Computed change in volume per atom and gap between filled and empty levels for zirconium-doped crystals that contain sulfur

For 8 zirconium-doped crystals that contain sulfur, the change in volume per atom and gap between filled and empty levels given here were obtained from r2SCAN calculations carried out with the unnamed plane-wave code.

| crystal | crystal structure | defect | change in volume (%) | gap between filled and empty levels (eV) |
|---|---|---|---|---|
| Cu2ZnSnS4 | I-42m | Zr-doped, cell of 32 atoms | 0.086 | 0.58 |
| TiS2 | I4_1/amd | Zr-doped, cell of 24 atoms | 2.618 | 0.00 |
| SnS | Pnma | Zr-doped, cell of 32 atoms | -1.586 | 0.00 |
| YS2 | C2/m | Zr-doped, cell of 24 atoms | -1.812 | 0.05 |
| BaLaAlS4 | P2_1/m | Zr-doped, cell of 28 atoms | -1.683 | 0.30 |
| In5AgSe4S4 | P-42m | Zr-doped, cell of 28 atoms | 1.043 | 0.00 |
| BaTiS4 | C2/c | Zr-doped, cell of 48 atoms | 0.911 | 1.64 |
| ZnS | wurtzite | Zr-doped, cell of 36 atoms | 2.000 | 0.10 |

No evident connection between the change in volume per atom and the gap between filled and empty levels emerges from these data.